Computed density, Fermi velocity and mean nearest-neighbour distance for crystals of two elements

Here are 9 crystals of two elements. We calculated their density, Fermi velocity and mean nearest-neighbour distance with LDA, using SIESTA. The mean atomic mass isn't a calculated result. It follows straight from the formula.

| crystal | density (g/cm³) | mean atomic mass (u) | mean Fermi velocity (×10⁵ m/s) | mean nearest-neighbour distance (Å) |
|---|---|---|---|---|
| Nb3Mo (Fm-3m) | 9.4 | 94 | 6.1 | 2.784 |
| WS3 (ReO3 type) | 4.7 | 70 | 5.7 | 2.306 |
| RhRu2 (CdI2 type) | 12.8 | 102 | 5.5 | 2.619 |
| NbW (R-3m) | 13.8 | 138 | 5.1 | 2.769 |
| RhRu (P3m1) | 12.8 | 102 | 4.8 | 2.621 |
| FeSi2 (fluorite) | 4.9 | 37 | 4.3 | 2.303 |
| MoC (zinc blende) | 7.2 | 54 | 3.9 | 2.007 |
| WC (wurtzite) | 13.3 | 98 | 3.7 | 1.970 |
| TiH2 (fluorite) | 4.0 | 17 | 2.0 | 1.881 |

Put the Fermi velocity next to the mean nearest-neighbour distance. Mostly, when one goes up, so does the other. Here's an exception. The Fermi velocity of WS3, 5.7 ×10⁵ m/s, is higher than the 5.1 ×10⁵ m/s of NbW. Even so, the mean nearest-neighbour distance of WS3 is smaller: 2.306 Å, where NbW has 2.769 Å. The Fermi velocity runs from 2.0 ×10⁵ m/s for TiH2 up to 6.1 ×10⁵ m/s for Nb3Mo.